## Crystals of space group P-43m and their calculated band gaps

For 6 crystals of space group P-43m, the band gaps were computed at the PBE level with CP2K. The results are collected in the table. The calculations were performed on structures previously relaxed at the r2SCAN level. The mean atomic mass given in the table is derived from the formula, not from the calculations. A calculation with PBE usually yields band gaps that are smaller than measured.

```
crystal   mean atomic mass (u)  band gap (eV)
Ge5Sn3                   89.91            0.0
Si5Sn3                   62.07            0.5
Y2Mg3Bi4                120.74            0.9
Y2Mg3Sb4                 81.97            1.0
Y2Mg3As4                 61.16            1.3
Y2Mg3P4                  41.62            1.4
```

The largest band gap in the table is found for Y2Mg3P4 (1.4 eV), the smallest for Ge5Sn3 (0.0 eV). The band gap is mostly smaller where the mean atomic mass is higher. An exception is formed by Y2Mg3Bi4 and Ge5Sn3: the mean atomic mass of Y2Mg3Bi4 (120.74 u) is higher than that of Ge5Sn3 (89.91 u), yet its band gap (0.9 eV) is larger than that of Ge5Sn3 (0.0 eV). When one element is replaced by its heavier group homologues, as in Y2Mg3P4 1.4 eV, Y2Mg3As4 1.3 eV, Y2Mg3Sb4 1.0 eV, Y2Mg3Bi4 0.9 eV, the band gap is found to decrease at each step.